## Crystals that contain indium compared by band gap, mean nearest-neighbour distance and effective electron mass

The values of band gap, mean nearest-neighbour distance and effective electron mass in this table are calculated, not measured. They come from LDA runs in CP2K for 9 crystals that contain indium.

```
crystal	structure	band gap (eV)	mean nearest-neighbour distance (Å)	electron mass (mₑ)
InBN2	P-62m	0.9	1.6227	0.24
InPO4	Pnma	3.0	1.6232	0.41
YAlIn2N4	P1	1.1	1.9945	0.18
Al2GaIn3P6	P3m1	0.8	2.4089	0.13
ScInO3	R32	2.9	2.0794	0.35
InAlN2	Pca2_1	1.7	1.9390	0.21
YScIn2N4	P1	0.9	2.2561	0.15
Sc3InB2N6	C2	0.7	1.7204	0.43
GaInSe2	P-3m1	0.3	2.5382	0.07
```

The mean nearest-neighbour distance ranges from 1.6227 Å for InBN2 to 2.5382 Å for GaInSe2. A larger mean nearest-neighbour distance usually goes with a smaller effective electron mass here. This is a tendency, not a strict rule.

ScInO3 has a larger mean nearest-neighbour distance than InAlN2, at 2.0794 Å against 1.9390 Å. Yet its effective electron mass is larger, at 0.35 mₑ against 0.21 mₑ. InBN2 and InPO4 match closely in mean nearest-neighbour distance (1.6227 Å, 1.6232 Å). Their effective electron mass values of 0.24 mₑ and 0.41 mₑ do not. As a rule, LDA underestimates band gaps compared with measurement. Whether each of these crystals can be made is not shown by the calculations. Some are known only in theory.